**Computed Young's modulus, elastic constant C44 and elastic constant C12 of crystals that contain gallium**

Listed below are 16 crystals that contain gallium with their Young's modulus, elastic constant C44 and elastic constant C12, all calculated with MACE-MPA-0 in MACE 0.3.16.

```
crystal     structure  Young's modulus (GPa)  C44 (GPa)  C12 (GPa)
GaAlN2          P-4m2                    263      156.5         36
AlGaMo4C2       P-6m2                    229       94.3        112
YSc2Ga2N5         R3m                    212       77.6        130
Ga2In5N7          R3m                    138       45.5         81
Al7GaCu4          R3m                    123       44.7         64
GaBP2             R3m                    119       44.4         54
Al2GaInS6       P-3m1                     85       39.4         86
GaIn4As4P       I-4m2                     62       34.4         27
GaIn3As2N2       P3m1                     83       26.8         54
NaEuGa6        P4/mmm                     55       26.2         26
Ga3SbAs2         P3m1                     68       23.6         33
GaIn3Pt2        P-4m2                     61       22.9         64
GaInNi2Cu2      P-6m2                    100       21.1        149
GaNi3Bi         P-6m2                     85       18.9        109
GaIn3Sb4          R3m                     49       16.0         29
Ga2Ge2O7        Fd-3m                    126       12.2         71
```

Young's modulus and elastic constant C44 tend to rise together here: where the Young's modulus is higher, the elastic constant C44 is usually higher too. Ga2Ge2O7 and GaIn4As4P run against this tendency: Ga2Ge2O7 has the higher Young's modulus of the two (126 GPa against 62 GPa), yet its elastic constant C44 is lower (12.2 GPa against 34.4 GPa). At 263 GPa, the Young's modulus of GaAlN2 is the highest listed. GaIn3Sb4 sits at the other end with 49 GPa.